Table of Poisson's ratio, density and lattice parameter c for crystals of space group Pmm2

The table below lists the Poisson's ratio, density and lattice parameter c of 10 crystals of space group Pmm2, calculated with r2SCAN in GPAW 26.7.0. The mean atomic mass is derived from the formula alone and is included for reference.

| crystal | mean atomic mass (u) | Poisson's ratio | density (g/cm³) | c (Å) |
|---|---|---|---|---|
| ZnHgTeSe | 118 | 0.33 | 6.82 | 6.16 |
| Cd2Hg2SeS3 | 100 | 0.38 | 6.24 | 5.96 |
| ZnCdTeSe | 96 | 0.33 | 5.61 | 6.14 |
| ZnCdHg2SeS3 | 94 | 0.36 | 6.28 | 5.85 |
| ZnHgSeS | 94 | 0.35 | 6.46 | 5.88 |
| Zn2Hg2SeS3 | 88 | 0.35 | 6.27 | 5.82 |
| AlGaSbAs | 73 | 0.25 | 4.71 | 5.92 |
| ZnCdSeS | 72 | 0.34 | 5.03 | 5.82 |
| AlGaSbP | 62 | 0.25 | 4.22 | 5.82 |
| Si11Ge | 32 | 0.21 | 2.59 | 5.46 |

The density and the Poisson's ratio broadly move together: crystals with a higher density mostly show a higher Poisson's ratio. ZnHgTeSe and Cd2Hg2SeS3 go against this tendency. ZnHgTeSe has the higher density (6.82 g/cm³ against 6.24 g/cm³), yet its Poisson's ratio is lower (0.33 against 0.38). Of the crystals listed, Cd2Hg2SeS3 has the highest Poisson's ratio (0.38) and Si11Ge the lowest (0.21). Averaged over the 7 crystals that contain selenium, the Poisson's ratio is 0.35. The remaining crystals average 0.24.